Films with (100) faces: surface energy, work function and mean nearest-neighbour distance

This table records the surface energy, work function and mean nearest-neighbour distance calculated for 11 films with (100) faces. SIESTA 5.4.2 was used with WC throughout.

```
crystal        crystal structure    film  surface energy (J/m²)  work function (eV)  mean nearest-neighbour distance (Å)
PdS2(100)                   Pbca   8.3 Å                    0.8                5.25                                2.159
NiPtSi2(100)              Pmn2_1  10.6 Å                    2.0                4.83                                2.318
NiGe(100)                   Pnma   7.9 Å                    2.1                4.55                                2.369
Cu3Sn(100)                  Pmmn   4.3 Å                    1.4                4.50                                2.572
Al2CoNi(100)                P2_1  13.7 Å                    2.1                4.43                                2.382
Al4CuPt(100)                I422   9.1 Å                    1.6                4.07                                2.511
TiWO4(100)                  Pmma   5.9 Å                    1.1                3.93                                1.869
CaBe2Ge2(100)             P4/nmm   7.9 Å                    1.2                3.87                                2.439
TiSi(100)                   Cmmm   7.3 Å                    1.8                3.69                                2.623
NbW(100)                    Cmmm   9.6 Å                    3.8                3.28                                2.701
La2Sb(100)                I4/mmm   6.9 Å                    1.0                2.16                                3.282
```

Crystals with a larger mean nearest-neighbour distance mostly had a smaller work function. The tendency did not hold for NiGe(100) and TiWO4(100). NiGe(100) had a mean nearest-neighbour distance of 2.369 Å and a work function of 4.55 eV, while TiWO4(100) had 1.869 Å and 3.93 eV, so the larger mean nearest-neighbour distance came with the larger work function. In the comparison of Cu3Sn(100) with CaBe2Ge2(100), the tendency was broken as well. The mean nearest-neighbour distance of Cu3Sn(100) was larger than that of CaBe2Ge2(100) (2.572 Å against 2.439 Å), but its work function was larger (4.50 eV against 3.87 eV). The mean nearest-neighbour distance ranged from 1.869 Å for TiWO4(100) to 3.282 Å for La2Sb(100).